Calculated values only: volume per atom, bulk modulus and shear modulus of 11 crystals of four elements, obtained with the unnamed code at the HSEsol level.

| crystal | volume per atom (Å³) | bulk modulus (GPa) | shear modulus (GPa) |
|---|---|---|---|
| GaCuSeS (Cc) | 19.8 | 80.4 | 36.13 |
| ZnGaCuS3 (Cm) | 18.7 | 84.8 | 37.18 |
| Sr2ScRuO6 (Fm-3m) | 12.3 | 181.7 | 104.58 |
| LiAl2AgS4 (I-4) | 20.0 | 60.5 | 23.74 |
| Ga2Cu2SeS3 (C2) | 19.0 | 84.4 | 37.73 |
| LiAl2AgSe4 (I-4) | 23.3 | 50.8 | 19.70 |
| Ga2Cu2Se3S (C2) | 20.6 | 76.7 | 34.47 |
| MgZnGe2As4 (I-4) | 23.1 | 68.3 | 35.72 |
| LiAl2AgTe4 (I-4) | 29.4 | 40.0 | 16.43 |
| HfZn3Al2Ga (C2/m) | 17.7 | 89.5 | 57.96 |
| HfZn3AlGa2 (C2/m) | 17.6 | 89.8 | 56.84 |

Sorting by volume per atom puts the crystals roughly, but not strictly, in order of falling bulk modulus. Compare Ga2Cu2Se3S with LiAl2AgS4. The volume per atom of Ga2Cu2Se3S is 20.6 Å³, that of LiAl2AgS4 20.0 Å³, and yet the bulk modulus of Ga2Cu2Se3S (76.7 GPa) is higher than that of LiAl2AgS4 (60.5 GPa).

In LiAl2AgS4 20.0 Å³, LiAl2AgSe4 23.3 Å³, LiAl2AgTe4 29.4 Å³, only one element changes, moving down its group, and each step raises the volume per atom. The 3 crystals that contain lithium have a mean volume per atom of 24.2 Å³. The others average 18.6 Å³.